Listed here are the band gaps of 10 crystals that contain silver, as obtained from HSE06@PBE calculations run in GPAW 26.7.0. Before these calculations, all structures were relaxed with PBE. Mind that the mean atomic mass is not calculated here. It is fixed by the chemical formula.

| crystal | structure | mean atomic mass (u) | band gap (eV) |
|---|---|---|---|
| Na3Ag2Cl5 | C2/m | 46.2 | 3.989 |
| TaNbAg2O6 | P4/m | 58.6 | 3.298 |
| Na2LiAgO2 | C2/c | 32.1 | 2.964 |
| AgAu3As4O12 | C2 | 59.5 | 2.865 |
| AgAsO3 | C2/c | 46.2 | 2.244 |
| NaLi4Ag3S4 | P-43m | 41.9 | 2.102 |
| Ag2BrCl | P4/nmm | 82.8 | 2.087 |
| AlGaAg2Te4 | I-4 | 102.9 | 1.337 |
| Na3Ag3Au2Se4 | Cm | 91.9 | 1.288 |
| Li2AgSb | Cmcm | 60.9 | 0.577 |

The largest band gap in the table belongs to Na3Ag2Cl5, at 3.989 eV. The smallest belongs to Li2AgSb, at 0.577 eV. As a rule, the band gap is smaller where the mean atomic mass is higher, though the rule is not strict.

One exception is TaNbAg2O6. Its mean atomic mass is higher than that of NaLi4Ag3S4 (58.6 u against 41.9 u), and still its band gap, at 3.298 eV, is larger than that of NaLi4Ag3S4, at 2.102 eV. The 4 crystals that contain oxygen have a mean band gap of 2.843 eV. For the others, the mean is 1.897 eV.